## Films with (111) faces: density of states near the Fermi level and work function

This table records the density of states near the Fermi level and work function obtained for 10 films with (111) faces. All values were calculated with PBE in CP2K. The geometries had been relaxed with a different method, PBEsol, prior to these calculations.

```
crystal	crystal structure	film	DOS within 0.2 eV of the Fermi level (states/eV per atom)	work function (eV)
Nb5Cd9Pb6(111)	–	12 Å, Pb at the surface	0.6	3.99
MgScPd2(111)	–	8 Å, Pd at the surface	0.8	3.61
AgPd(111)	–	9 Å, Ag at the surface	0.7	4.68
La2MnGa3Cd3(111)	–	10 Å, Cd at the surface	0.9	3.81
NbCo3(111)	Cu3Au type	6.2 Å	1.7	4.64
Ti2Pd3Pt3(111)	–	9 Å, Pd at the surface	0.6	4.90
Al2Pt(111)	antifluorite	17.0 Å	0.4	4.21
Fe3Ni2Mo3(111)	–	8 Å, Mo at the surface	1.2	5.29
Fe3Ni2Pt3(111)	–	8 Å, Pt at the surface	0.8	5.27
Sc3Zr3Al2(111)	–	10 Å, Zr at the surface	1.3	4.15
```

The calculated work function was largest for Fe3Ni2Mo3(111) (5.29 eV) and smallest for MgScPd2(111) (3.61 eV). No clear relation between work function and density of states near the Fermi level was seen in this table.